Calculated Debye temperature and Young's modulus of crystals of space group C2/m that contain germanium

This table contains calculated values of Debye temperature and Young's modulus for 16 crystals of space group C2/m that contain germanium. All calculations were done in UPET 0.3.1 using PET-MAD-S 1.6.

| crystal | elastic Debye temperature (K) | Young's modulus (GPa) |
|---|---|---|
| W2SiGeO8 | 676.67 | 407 |
| W3Si4Ge2 | 523.41 | 372 |
| Hf2SiGeO8 | 635.28 | 345 |
| NbWSi2Ge2 | 535.60 | 335 |
| SiGeSn2O8 | 684.11 | 322 |
| VWGe4 | 489.29 | 310 |
| SiGePb2O8 | 475.33 | 213 |
| ReGe2 | 355.38 | 209 |
| HfGeN2 | 424.28 | 198 |
| Si3Ge | 490.07 | 129 |
| Ge4Te3Se | 275.81 | 90 |
| Ge3SnSe4 | 274.19 | 80 |
| Ge3SnS4 | 312.62 | 76 |
| Ge6TeSe5 | 270.36 | 75 |
| Ge4Sn3Te7 | 222.18 | 66 |
| GeSnBi2Sb2Te8 | 150.31 | 38 |

The Young's modulus is highest for W2SiGeO8 (407 GPa) and lowest for GeSnBi2Sb2Te8 (38 GPa). For most crystals in the table, a higher Young's modulus corresponds to a higher Debye temperature.

The trend is broken by W3Si4Ge2 and SiGeSn2O8. With 372 GPa, W3Si4Ge2 has a higher Young's modulus than SiGeSn2O8 with 322 GPa, but the Debye temperature of W3Si4Ge2 (523.41 K) is lower than that of SiGeSn2O8 (684.11 K). Separating the 4 crystals that contain tungsten from the others gives mean Young's moduli of 356 GPa and 153 GPa, respectively.